Mean nearest-neighbour distance, Fermi velocity and density of states near the Fermi level of crystals that contain carbon

The table holds mean nearest-neighbour distance, Fermi velocity and density of states near the Fermi level for 13 crystals that contain carbon. The values come from PBE calculations run in Quantum ESPRESSO.

```
crystal  structure  mean nearest-neighbour distance (Å)  mean Fermi velocity (×10⁵ m/s)  DOS within 0.2 eV of the Fermi level (states/eV per atom)
NbAlC2        R-3m                                2.188                            6.72                                                       0.19
In2CO         R-3m                                2.378                            4.80                                                       0.20
Zr2CN       P4/mmm                                2.323                            7.91                                                       0.25
TaSiC2        R-3m                                2.106                            6.56                                                       0.26
HfTiCN         R3m                                2.208                            6.46                                                       0.31
BaHfCCl        R3m                                2.548                            4.82                                                       0.37
TiVC2         R-3m                                2.106                            4.07                                                       0.42
NbSiC2         R3m                                1.966                            3.29                                                       0.47
V2CN          R-3m                                2.049                            3.70                                                       0.56
Ta2CN         P3m1                                2.044                            3.57                                                       0.59
V2CN        P4/mmm                                2.068                            4.47                                                       0.67
Y2CN          R-3m                                2.483                            3.66                                                       0.69
NbWCO         P3m1                                2.037                            1.98                                                       0.86
```

Density of states near the Fermi level ranges from 0.19 states/eV per atom for NbAlC2 to 0.86 states/eV per atom for NbWCO. Crystals with a higher density of states near the Fermi level mostly have a lower Fermi velocity.

The tendency fails for V2CN (P4/mmm) and NbSiC2. Although V2CN (P4/mmm) has the higher density of states near the Fermi level (0.67 states/eV per atom against 0.47 states/eV per atom), its Fermi velocity is higher (4.47 ×10⁵ m/s against 3.29 ×10⁵ m/s). TaSiC2 has a higher density of states near the Fermi level than In2CO (0.26 states/eV per atom against 0.20 states/eV per atom), yet a higher Fermi velocity (6.56 ×10⁵ m/s against 4.80 ×10⁵ m/s). This pair is a further exception.